## Calculated effective electron mass and band gap for crystals that contain oxygen

For 11 crystals that contain oxygen, effective electron mass and band gap were calculated with rSCAN in VASP and are given in the table. These calculations used structures relaxed previously with PBE. The mean atomic mass came from the formula, not from the calculations.

| crystal | structure | electron mass (mₑ) | band gap (eV) | mean atomic mass (u) |
|---|---|---|---|---|
| PbSO4 | Pmn2_1 | 0.79 | 4.484 | 50.5 |
| Al2GaInO6 | P-6m2 | 0.29 | 2.376 | 33.5 |
| LaLuAl2O6 | P4/mmm | 0.54 | 3.713 | 46.4 |
| Cd2SiGeO6 | R3 | 0.25 | 2.368 | 42.2 |
| SnPbO3 | cubic perovskite | 0.25 | 1.749 | 74.8 |
| PbZrO3 | cubic perovskite | 0.29 | 2.781 | 69.3 |
| Mg3ZnO4 | Imm2 | 0.33 | 2.968 | 25.3 |
| YScO3 | P3m1 | 0.98 | 4.027 | 36.4 |
| LaTi2TaO8 | I-4m2 | 1.14 | 2.907 | 45.3 |
| HfPbO3 | cubic perovskite | 0.29 | 2.867 | 86.7 |
| SnSiO4 | P6_3 | 0.59 | 3.480 | 35.1 |

In most pairs of crystals, the one with the larger band gap also had the larger effective electron mass. Against this tendency, LaLuAl2O6 had a larger band gap than LaTi2TaO8 (3.713 eV and 2.907 eV) but a smaller effective electron mass (0.54 mₑ and 1.14 mₑ). In band gap, the table spanned 1.749 eV (SnPbO3) to 4.484 eV (PbSO4).